Maximum atomic spin moment and work function of films with (100) faces

Calculated values (r2SCAN, VASP) of the maximum atomic spin moment and work function for 17 films with (100) faces follow. The geometries come from a prior relaxation with PBE.

| crystal | crystal structure | film | max. spin moment of an atom (μB) | work function (eV) |
|---|---|---|---|---|
| Co2Cu4Ag(100) | C2/m | 15.8 Å | 2.01 | 4.549 |
| MnFeNi2(100) | I-4m2 | 3.6 Å | 4.13 | 4.006 |
| CaTiBePb2(100) | P4/nmm | 9.0 Å | 0.00 | 3.461 |
| Co2NiIr(100) | – | 10 Å, Co at the surface | 2.09 | 4.681 |
| Ni3Pd2(100) | C2/m | 7.4 Å | 1.09 | 4.711 |
| CaMnBi2(100) | P4/nmm | 9.1 Å | 3.86 | 3.805 |
| Fe2Ni2Pt(100) | – | 7 Å, Pt at the surface | 3.16 | 4.784 |
| Fe2As(100) | P4/nmm | 3.7 Å | 2.90 | 4.732 |
| Co3Ni2RhIr2(100) | – | 10 Å, Rh at the surface | 2.07 | 4.743 |
| TiWO4(100) | Imm2 | 4.0 Å | 1.09 | 3.722 |
| LiFeAs(100) | P4/nmm | 3.8 Å | 2.54 | 4.431 |
| NbVO4(100) | I-4m2 | 5.8 Å | 1.66 | 4.221 |
| FeNi2(100) | I4/mmm | 5.0 Å | 3.10 | 4.352 |
| MnGaGe(100) | P4/nmm | 9.9 Å | 3.41 | 4.533 |
| Fe2CoNi2(100) | – | 7 Å, Co at the surface | 3.07 | 4.302 |
| Ni4Pt3(100) | C2/m | 5.3 Å | 1.07 | 5.051 |
| Fe2Ni3(100) | – | 7 Å, Ni at the surface | 3.12 | 4.498 |

The largest maximum atomic spin moment in the table belongs to MnFeNi2(100) (4.13 μB), the smallest to CaTiBePb2(100) (0.00 μB). In this table, maximum atomic spin moment and work function show no clear relation. For the 3 crystals that contain manganese, the mean maximum atomic spin moment is 3.80 μB, against 2.07 μB for the others.